Table of formation energy, lattice parameter a and longitudinal speed of sound, calculated with optB88-vdW in CP2K 2026.2, covering 12 crystals of space group R-3m.

| crystal | formation energy (eV/atom) | a (Å) | longitudinal speed of sound (km/s) |
|---|---|---|---|
| HgPbTe2 | −0.267 | 4.56 | 2.6 |
| LaTlTe2 | −1.188 | 4.67 | 2.9 |
| CsLaTe2 | −1.588 | 4.76 | 3.1 |
| LaTlSe2 | −1.502 | 4.42 | 3.2 |
| KLaTe2 | −1.577 | 4.70 | 3.3 |
| CsBiS2 | −0.945 | 4.25 | 3.6 |
| LaTlS2 | −1.729 | 4.28 | 3.6 |
| SiSn | 0.264 | 4.31 | 4.3 |
| HfGeN2 | −0.867 | 3.26 | 5.7 |
| GeSnN2 | 0.514 | 3.36 | 5.8 |
| ZrGeN2 | −0.768 | 3.30 | 6.9 |
| LiAlS2 | −1.491 | 3.51 | 7.1 |

LiAlS2 has the highest longitudinal speed of sound, at 7.1 km/s. HgPbTe2 has the lowest, at 2.6 km/s. The longitudinal speed of sound broadly runs against the lattice parameter a: a larger lattice parameter a usually comes with a lower longitudinal speed of sound.

Against the trend, LiAlS2 has a longitudinal speed of sound of 7.1 km/s, higher than the 5.7 km/s of HfGeN2, even though its lattice parameter a of 3.51 Å is larger than the 3.26 Å of HfGeN2. A further case: lattice parameter a is 4.76 Å for CsLaTe2 and 4.56 Å for HgPbTe2, so CsLaTe2 has the larger lattice parameter a. Even so, the longitudinal speed of sound of CsLaTe2 (3.1 km/s) is higher than that of HgPbTe2 (2.6 km/s). Split by whether they contain germanium: 3 crystals do, with a mean longitudinal speed of sound of 6.1 km/s, and the rest average 3.7 km/s.